Below are 9 crystals that contain nickel with their Fermi velocity and c-axis phonon-limited resistivity at 300 K. The values come from PBEsol calculations in the unnamed code.

| crystal | mean Fermi velocity (×10⁵ m/s) | c-axis phonon-limited resistivity at 300 K (μΩ cm) |
|---|---|---|
| NiCu3 (P4/mmm) | 4.994 | 2.95 |
| NiCu2 (I4/mmm) | 4.394 | 3.00 |
| AlNi (P4/mmm) | 7.073 | 5.49 |
| AlNi2Cu (P4/mmm) | 4.478 | 6.33 |
| InNiAu2 (I-4m2) | 6.646 | 8.22 |
| VNi3 (I4/mmm) | 2.733 | 13.48 |
| NiCuRu (P3m1) | 3.079 | 15.64 |
| NbNi3 (I4/mmm) | 4.033 | 16.95 |
| NiPdSn2 (P-3m1) | 7.515 | 18.96 |

The extremes of Fermi velocity are NiPdSn2 with 7.515 ×10⁵ m/s and VNi3 with 2.733 ×10⁵ m/s. The c-axis phonon-limited resistivity at 300 K and the Fermi velocity appear unrelated for these crystals.